# Computed minimum direct gap, ionisation energy and electron affinity for films that contain selenium

I ran PBE calculations in GPAW 26.7.0 for 8 films that contain selenium, and the table below gives the minimum direct gap, ionisation energy and electron affinity that came out of them. The crystal structures themselves had been relaxed beforehand with r2SCAN.

```
crystal          crystal structure   film  minimum direct gap (eV)  ionisation energy (eV)  electron affinity (eV)
Zn2BeSeS2(010)                Imm2  5.6 Å                      2.6                     5.7                   3.364
SnPb2Te2Se(100)               Imm2  8.9 Å                      0.5                     4.4                   3.834
MgCd2Te2Se(010)                 Cm  9.0 Å                      1.8                     5.6                   3.836
PbSe(110)                rock salt  8.8 Å                      1.2                     4.4                   3.309
Pb2SeS(11-20)                 R-3m  8.6 Å                      1.3                     4.4                   3.197
TlSe(101)                   I4/mcm  8.1 Å                      1.1                     4.8                   3.922
MgCdSeS(11-20)                P3m1  6.3 Å                      2.4                     6.2                   3.756
SnSe(001)                rock salt  6.0 Å                      1.0                     4.2                   3.292
```

The minimum direct gap and the ionisation energy broadly go together here, so that a larger minimum direct gap usually comes with a higher ionisation energy. An example that does not follow the pattern is Pb2SeS(11-20), whose minimum direct gap of 1.3 eV exceeds the 1.1 eV of TlSe(101), while the ionisation energy of Pb2SeS(11-20) (4.4 eV) is lower than that of TlSe(101) (4.8 eV). The largest minimum direct gap belongs to Zn2BeSeS2(010) and the smallest minimum direct gap belongs to SnPb2Te2Se(100), with values of 2.6 eV and 0.5 eV.